# Point defects in crystals that contain indium, calculated defect formation energy, outward shift of the neighbours and maximum shift of a host atom

Listed are 15 point defects in crystals that contain indium with their defect formation energy, outward shift of the neighbours and maximum shift of a host atom, as calculated with PET-OMat-S in UPET 0.3.1.

| crystal | crystal structure | defect | defect formation energy (eV) | mean outward shift of neighbours (Å) | max. shift of a host atom (Å) |
|---|---|---|---|---|---|
| AlGaIn2N4 | I-4 | Al vacancy, cell of 31 atoms | 9.18 | 0.32 | 0.32 |
| ScInN2 | C2/m | Sc vacancy (site 1 of 2), cell of 23 atoms | 8.47 | 0.15 | 0.16 |
| AlIn2N3 | P3m1 | Al vacancy (site 2 of 2), cell of 35 atoms | 7.28 | 0.55 | 0.67 |
| Cs2InAgBr6 | Fm-3m | In vacancy, cell of 39 atoms | 3.60 | 0.32 | 0.32 |
| Al2In3As3P2 | R3m | Al-on-P antisite (site 2 of 2), cell of 30 atoms | 2.79 | 0.11 | 0.23 |
| Ga4InN5 | I-4 | N vacancy (next to 4 Ga), cell of 29 atoms | 2.69 | 0.00 | 0.01 |
| In4Sb3As | P-43m | In vacancy, cell of 31 atoms | 2.23 | -0.42 | 0.49 |
| GaIn3As4 | P-43m | As vacancy, cell of 31 atoms | 2.11 | -0.13 | 0.51 |
| Ga5In2As7 | Cm | As-on-Ga antisite (site 3 of 5), cell of 28 atoms | 1.70 | 0.11 | 0.14 |
| Al3In2As3P2 | R3m | As-on-In antisite (next to 3 As and 1 P), cell of 30 atoms | 1.33 | -0.01 | 0.05 |
| GaInAs2 | R3m | As-on-In antisite (site 2 of 2), cell of 32 atoms | 1.31 | -0.03 | 0.05 |
| In2SnTe | I-42d | In vacancy, cell of 31 atoms | 1.26 | -0.32 | 0.81 |
| In2Ru | Fddd | Ru vacancy, cell of 23 atoms | 0.79 | -0.01 | 0.08 |
| InAg3 | Cmmm | Ag vacancy (site 1 of 2), +0.5% biaxial strain in the (110) plane, cell of 31 atoms | 0.29 | -0.04 | 0.08 |
| Al2GaIn3N6 | P3m1 | Al-on-In antisite (site 3 of 3), cell of 36 atoms | -3.31 | -0.21 | 0.26 |

The highest defect formation energy is found for the Al vacancy in AlGaIn2N4 and the lowest defect formation energy for the Al-on-In antisite in Al2GaIn3N6, at 9.18 eV and -3.31 eV. A higher defect formation energy generally goes with a larger outward shift of the neighbours in this set. The In vacancy in In4Sb3As departs from this. Its defect formation energy is higher than that of the Ru vacancy in In2Ru (2.23 eV against 0.79 eV), yet its outward shift of the neighbours is smaller (-0.42 Å against -0.01 Å). Of the crystals listed, 5 contain nitrogen. Their mean defect formation energy is 4.86 eV, compared with 1.74 eV for the others. Defect energies are for neutral defects, with atoms exchanged with the pure elements.